**Calculated maximum atomic spin moments of crystals that contain tellurium**

The following table contains the maximum atomic spin moments of 13 crystals that contain tellurium. These values were obtained by calculation with HSE06, run in the unnamed plane-wave code. Prior to these calculations, PBE+D3(BJ) had been used to relax the crystal structures. The mean atomic mass did not come from the calculations. It was obtained directly from the formula of each crystal.

```
crystal            max. spin moment of an atom (μB)  mean atomic mass (u)
VGaTe4 (P2/m)                                   1.9                105.18
ZrHf2VTe8 (P-3m1)                               1.9                126.66
VMoTe2SeS (P3m1)                                1.2                 85.52
YVTe2Se2 (P-6m2)                                2.1                 92.17
TiVTe4 (P2/m)                                   1.8                101.53
VMoTe2S2 (P3m1)                                 1.0                 77.70
VPtTe2Se2 (Pm)                                  1.4                109.86
VWTe2S2 (P3m1)                                  1.1                 92.35
TiTeS (P-6m2)                                   0.3                 69.18
V2Te2SeS (P3m1)                                 1.2                 78.02
LaVTe4 (P2/m)                                   1.9                116.71
V2TeSeS2 (P3m1)                                 1.2                 62.10
VSnTe4 (P2/m)                                   1.8                113.34
```

Crystals with a higher mean atomic mass tended to have a larger maximum atomic spin moment as well. This tendency did not hold for VSnTe4 and YVTe2Se2. Although VSnTe4 had the higher mean atomic mass (113.34 u against 92.17 u), its maximum atomic spin moment of 1.8 μB was smaller than the 2.1 μB of YVTe2Se2.